For 10 crystals that contain oxygen, formation energy and band gap were calculated with r2SCAN+rVV10 in VASP 6.6.1 and are given in the table. The mean atomic mass came from the formula, not from the calculations.

```
crystal    structure  mean atomic mass (u)  formation energy (eV/atom)  band gap (eV)
AgCNO             Cm                  37.5                     −0.2826          2.548
ZnCdSn2O4       P4mm                  59.9                     −1.2806          1.118
CO2           rutile                  14.7                     −1.3538          7.085
WO2         fluorite                  71.9                     −1.6020          0.000
CoMoTeO6    P2_12_12                  42.1                     −1.6556          1.620
CrWO6           Amm2                  41.5                     −1.8680          1.203
KTiO3           P4mm                  27.0                     −2.4863          0.000
RbMgBO3     P6_3/mmc                  28.1                     −2.5598          4.985
KMgBO3      P6_3/mmc                  20.4                     −2.6653          4.991
LaYAl2O6       P-3m1                  37.8                     −3.5190          4.115
```

Where the band gap was larger, the mean atomic mass was mostly lower. CoMoTeO6 and KTiO3 did not fit the tendency. CoMoTeO6 had the larger band gap, 1.620 eV against 0.000 eV, and still the higher mean atomic mass, 42.1 u against 27.0 u. It remains open from these calculations whether all the crystals can be made. Several are only hypothetical.